Table of calculated elastic constant C11, density of states near the Fermi level and elastic constant C12 for crystals that contain titanium

All values of elastic constant C11, density of states near the Fermi level and elastic constant C12 in the table refer to 6 crystals that contain titanium and were computed with VASP 6.6.1 at the PBE+D3(BJ) level.

```
crystal,C11 (GPa),DOS within 0.2 eV of the Fermi level (states/eV per atom),C12 (GPa)
TiSeS (P3m1),125.5,0.250,26
HfTiTe4 (P-3m1),81.4,0.393,17
TiSnSe4 (P-3m1),111.9,0.213,28
TiTeSe (P3m1),96.6,0.419,25
TiS2 (CdI2 type),147.4,0.183,29
Ti2SeS3 (P3m1),136.9,0.223,27
```

Across the table, the elastic constant C12 generally runs opposite to the density of states near the Fermi level: where the density of states near the Fermi level is higher, the elastic constant C12 is usually lower. Not all pairs follow the trend. For TiTeSe, the density of states near the Fermi level is higher than for HfTiTe4 (0.419 states/eV per atom against 0.393 states/eV per atom), while the elastic constant C12 of TiTeSe (25 GPa) is higher than that of HfTiTe4 (17 GPa). For the 3 crystals that contain sulfur, the mean density of states near the Fermi level amounts to 0.219 states/eV per atom, whereas the other crystals have a mean of 0.342 states/eV per atom. The density of states near the Fermi level is highest for TiTeSe (0.419 states/eV per atom) and lowest for TiS2 (0.183 states/eV per atom).